### Films with (11-20) faces compared by band gap and mean nearest-neighbour distance

The table lists band gap and mean nearest-neighbour distance for 13 films with (11-20) faces, all computed with PBE in VASP 6.6.1.

```
crystal,crystal structure,film,band gap (eV),mean nearest-neighbour distance (Å)
AgAu(11-20),WC type,4.4 Å,0.000,2.85
La2Se2S(11-20),P-6m2,4.6 Å,1.159,2.82
PdBi(11-20),NiAs type,6.5 Å,0.000,2.80
MgCdTe2(11-20),R3m,4.6 Å,2.351,2.76
Al2Ga2InSb5(11-20),R3m,6.7 Å,0.162,2.71
Cd2Si2SbAs3(11-20),–,"8 Å, Sb at the surface",0.252,2.45
Al2AsP(11-20),R3m,6.0 Å,0.367,2.39
TiNbN2(11-20),P-6m2,8.8 Å,0.000,2.09
VWCN(11-20),R3m,4.6 Å,0.000,2.00
AlCuNCl(11-20),P3m1,8.1 Å,1.240,1.98
NbSiC2(11-20),R3m,8.0 Å,0.000,1.91
ScAlO3(11-20),R-3,10.2 Å,3.514,1.91
WSiC2(11-20),P6_3mc,7.8 Å,0.000,1.90
```

Similar mean nearest-neighbour distance does not mean similar band gap: ScAlO3(11-20) and WSiC2(11-20) have 1.91 Å and 1.90 Å, but 3.514 eV and 0.000 eV. There is no clear relation between the mean nearest-neighbour distance and the band gap in this table.